Below, Debye temperature and Young's modulus for 12 crystals of space group I-42d. All of it was calculated in SevenNet at the SevenNet-l3i5 level.

```
crystal  elastic Debye temperature (K)  Young's modulus (GPa)
MgSiN2                           843.3                    248
ZnBeS2                           437.3                    100
GeSn2N4                          437.0                    166
MgSiP2                           432.1                     76
Ga2AsP                           324.2                     89
MgSiAs2                          279.1                     54
ZnSnAs2                          207.3                     48
CdSnAs2                          188.5                     44
CdSiSb2                          169.5                     35
MgHfAs2                          156.3                     29
MnCdTe2                          155.2                     32
In2SnTe                          106.6                     16
```

Looking at Young's modulus, the range runs from 16 GPa for In2SnTe up to 248 GPa for MgSiN2. Sort by Debye temperature and the Young's modulus mostly climbs along, though a few crystals step out of line. Take ZnBeS2 and GeSn2N4: the Debye temperature is higher for ZnBeS2 (437.3 K against 437.0 K), but the Young's modulus is lower (100 GPa against 166 GPa). Here only one element changes, down a group, and the Young's modulus falls every time: MgSiN2 248 GPa, MgSiP2 76 GPa, MgSiAs2 54 GPa.